# Elastic constant C11, transverse speed of sound, Young's modulus and band gap for a set of crystals that contain selenium

For 8 crystals that contain selenium, we calculated the elastic constant C11, transverse speed of sound, Young's modulus and band gap with optB88-vdW, using SIESTA, and collect the results in the following table.

| crystal | structure | C11 (GPa) | transverse speed of sound (km/s) | Young's modulus (GPa) | band gap (eV) |
|---|---|---|---|---|---|
| Sn4Se3S | Pm-3m | 127.60 | 2.31 | 74 | 0.0 |
| Mg4Se3S | Pm-3m | 125.53 | 3.51 | 111 | 2.1 |
| Pb4Se3S | Pm-3m | 125.14 | 1.92 | 71 | 0.5 |
| Ge2SeS | R-3m | 109.26 | 3.00 | 103 | 0.2 |
| ZnSe | R3m | 99.24 | 2.24 | 68 | 1.3 |
| Mg3Se2S | I-4m2 | 79.12 | 2.52 | 48 | 2.8 |
| CdSe | zinc blende | 60.28 | 1.61 | 38 | 0.5 |
| Mg2InAgSe4 | I-42m | 59.46 | 1.73 | 36 | 1.1 |

At the two ends of the range in transverse speed of sound are Mg4Se3S, with 3.51 km/s, and CdSe, with 1.61 km/s. Looking down the table, one sees that the Young's modulus mostly follows the transverse speed of sound: crystals with a higher transverse speed of sound usually have a higher Young's modulus.

Mg3Se2S is an exception to this trend: its transverse speed of sound is higher than that of Pb4Se3S (2.52 km/s against 1.92 km/s), yet its Young's modulus is lower (48 GPa against 71 GPa). The mean transverse speed of sound is 2.65 km/s for the 5 crystals that contain sulfur and 1.86 km/s for all other entries.